**Results for films with (0001) faces that contain oxygen: minimum direct gap, ionisation energy and electron affinity**

Calculated minimum direct gap, ionisation energy and electron affinity are given for 11 films with (0001) faces that contain oxygen. The calculations used HSE06@PBE and were run in GPAW. The calculations were performed on structures previously relaxed with r2SCAN.

| crystal | crystal structure | film | minimum direct gap (eV) | ionisation energy (eV) | electron affinity (eV) |
|---|---|---|---|---|---|
| SiO2(0001) | P3_221 | 10.9 Å | 5.84 | 9.726 | 3.955 |
| In2O3(0001) | R-3c | 7.4 Å | 2.96 | 7.635 | 4.675 |
| LuInO3(0001) | R-3 | 9.8 Å | 3.80 | 5.119 | 1.435 |
| LuOF(0001) | R-3m | 18.6 Å | 6.60 | 7.859 | 1.667 |
| LaOF(0001) | R-3m | 6.7 Å | 6.20 | 6.702 | 0.903 |
| MgSiO3(0001) | R-3 | 9.1 Å | 5.51 | 6.286 | 0.886 |
| GeO2(0001) | P3_221 | 5.7 Å | 4.00 | 9.468 | 5.514 |
| SnO2(0001) | P3_221 | 14.6 Å | 3.26 | 8.718 | 5.462 |
| ZnSnO3(0001) | R-3 | 18.7 Å | 3.54 | 8.190 | 4.662 |
| La2O3(0001) | P-3m1 | 12.1 Å | 5.77 | 6.618 | 1.032 |
| Ga2O3(0001) | R-3c | 11.2 Å | 4.56 | 7.933 | 3.449 |

Crystals with a larger electron affinity tend to have a higher ionisation energy as well, though not in every case. A counterexample is In2O3(0001) against SiO2(0001): its electron affinity is larger (4.675 eV against 3.955 eV), but its ionisation energy of 7.635 eV is lower than the 9.726 eV of SiO2(0001). Another case: with electron affinity values of 1.435 eV for LuInO3(0001) and 0.903 eV for LaOF(0001), LuInO3(0001) has the larger electron affinity, while its ionisation energy of 5.119 eV is lower than the value of 6.702 eV found for LaOF(0001). SiO2(0001) has the highest ionisation energy in this set (9.726 eV). The lowest value is that of LuInO3(0001) (5.119 eV).